For 13 crystals that contain gold, the formation energy, density and volume per atom were calculated with rev-vdW-DF2, using VASP, and the results are collected in the table. Unlike the other columns, the mean atomic mass needs no calculation. It is fixed by the chemical formula.

<table>
<tr><th>crystal</th><th>structure</th><th>mean atomic mass (u)</th><th>formation energy (eV/atom)</th><th>density (g/cm³)</th><th>volume per atom (Å³)</th></tr>
<tr><td>CuAu7</td><td>Fm-3m</td><td>180.3</td><td>0.00</td><td>17.69</td><td>16.9</td></tr>
<tr><td>AuHg2</td><td>P4/mmm</td><td>199.4</td><td>0.11</td><td>13.38</td><td>24.7</td></tr>
<tr><td>CuAu2Sn</td><td>P-6m2</td><td>144.0</td><td>0.03</td><td>11.96</td><td>20.0</td></tr>
<tr><td>AgAu3C8</td><td>Amm2</td><td>66.2</td><td>2.23</td><td>8.58</td><td>12.8</td></tr>
<tr><td>Au3AsSeS2</td><td>Cm</td><td>115.6</td><td>0.01</td><td>8.51</td><td>22.5</td></tr>
<tr><td>ScAuIN</td><td>R3m</td><td>95.7</td><td>-0.63</td><td>8.38</td><td>19.0</td></tr>
<tr><td>AuPb2SbTe5</td><td>P3m1</td><td>152.3</td><td>-0.15</td><td>8.16</td><td>31.0</td></tr>
<tr><td>AgAuS2</td><td>C2/m</td><td>92.2</td><td>-0.13</td><td>7.55</td><td>20.3</td></tr>
<tr><td>AuSn2SbTe5</td><td>P3m1</td><td>132.7</td><td>-0.14</td><td>7.36</td><td>29.9</td></tr>
<tr><td>AuGe2SbTe5</td><td>P3m1</td><td>122.4</td><td>-0.05</td><td>7.36</td><td>27.6</td></tr>
<tr><td>Y2AlAuTe5</td><td>P3m1</td><td>115.5</td><td>-0.77</td><td>6.46</td><td>29.7</td></tr>
<tr><td>AuBS2</td><td>Pmc2_1</td><td>68.0</td><td>-0.08</td><td>5.75</td><td>19.6</td></tr>
<tr><td>MgAu2F12</td><td>P-4m2</td><td>43.1</td><td>-1.36</td><td>4.61</td><td>15.5</td></tr>
</table>

The formation energy spans from -1.36 eV/atom for MgAu2F12 to 2.23 eV/atom for AgAu3C8. As a rule, where the formation energy is higher, the density is higher too. AuBS2 and ScAuIN go against this tendency: AuBS2 has the higher formation energy (-0.08 eV/atom against -0.63 eV/atom), yet its density is lower, 5.75 g/cm³ against 8.38 g/cm³. The formation energy decreases step by step in the series AuGe2SbTe5 -0.05 eV/atom, AuSn2SbTe5 -0.14 eV/atom, AuPb2SbTe5 -0.15 eV/atom, in which one element descends through its group.